# Point defects in crystals that contain antimony: outward shift of the neighbours, defect formation energy, density of states near the Fermi level and maximum shift of a host atom

Here you find 8 point defects in crystals that contain antimony with their outward shift of the neighbours, defect formation energy, density of states near the Fermi level and maximum shift of a host atom, all calculated with PBE using VASP 6.6.1.

\begin{tabular}{lrrrrrr}
\hline
crystal & crystal structure & defect & mean outward shift of neighbours (Å) & defect formation energy (eV) & DOS within 0.4 eV of the Fermi level (states/eV per atom) & max. shift of a host atom (Å) \\
\hline
ScSb & rock salt & Sc-on-Sb antisite, cell of 32 atoms & 0.1 & 5.381 & 0.4 & 0.98 \\
Ga2SbAs & R3m & Sb vacancy, cell of 27 atoms & -0.3 & 2.171 & 0.1 & 0.64 \\
BiSb3Te6 & Cm & Te vacancy (site 2 of 6), cell of 29 atoms & -0.1 & 1.202 & 0.2 & 0.47 \\
Ga3Sb2As & P3m1 & Ga-on-Sb antisite (site 1 of 2), cell of 24 atoms & -0.1 & 0.939 & 0.2 & 0.15 \\
Cu2Sb & P4/nmm & Cu-on-Sb antisite, cell of 24 atoms & -0.1 & 0.886 & 0.3 & 0.14 \\
MgPtSb & half-Heusler & Mg vacancy, cell of 23 atoms & 0.1 & 2.159 & 0.5 & 0.05 \\
Co2Cu2SbAs & P4mm & Cu vacancy (next to 4 As, 4 Co and 1 Sb), cell of 23 atoms & 0.0 & -0.047 & 0.7 & 0.04 \\
La2CuAgSb4 & P-4m2 & Cu vacancy, cell of 31 atoms & 0.0 & 0.554 & 0.3 & 0.04 \\
\hline
\end{tabular}

Of all entries, the Sc-on-Sb antisite in ScSb has the highest defect formation energy, at 5.381 eV, and the Cu vacancy in Co2Cu2SbAs the lowest, at -0.047 eV. As a rule, where the defect formation energy is higher, the maximum shift of a host atom is larger too. Compare the Mg vacancy in MgPtSb with the Ga-on-Sb antisite in Ga3Sb2As: with defect formation energy values of 2.159 eV and 0.939 eV, the defect formation energy of the Mg vacancy in MgPtSb is higher. Its maximum shift of a host atom, however, is smaller, at 0.05 Å against 0.15 Å.